Using UPET with PET-OMat-S, I obtained elastic constant C33 and mean nearest-neighbour distance for 14 crystals that contain zinc. These are listed in the table.

```
crystal	C33 (GPa)	mean nearest-neighbour distance (Å)
Li6ZnAg (R-3m)	48	2.77
Mg2Zn2HgTe5 (R3m)	67	2.74
ZnPbS2 (P-4m2)	75	2.52
MgZn4Te2Se3 (R3m)	85	2.53
Zn2AlAgS4 (I-42m)	87	2.33
Zn2AsI (P3m1)	90	2.61
Zn2GaNi (P4/mmm)	90	2.57
Zn3Hg3SeS5 (P3m1)	107	2.43
Zn3Ge3B2C2 (P-6m2)	115	2.11
Zn2CdS3 (P6_3mc)	123	2.39
Zn7Se3S4 (R3m)	124	2.39
ZnS (P6_3mc)	135	2.36
Zn2Fe3Ni5 (P4/mmm)	226	2.51
TaZnN2 (P-6m2)	542	2.19
```

On the whole, a larger mean nearest-neighbour distance goes with a lower elastic constant C33 in this table. This does not hold for Zn2Fe3Ni5 and Zn2AlAgS4. Although Zn2Fe3Ni5 has the larger mean nearest-neighbour distance (2.51 Å against 2.33 Å), its elastic constant C33 of 226 GPa is higher than that of Zn2AlAgS4, 87 GPa. I find the highest elastic constant C33 for TaZnN2 (542 GPa) and the lowest for Li6ZnAg (48 GPa). Calculations of this kind say nothing about whether each of these crystals can be made, and some exist only on paper.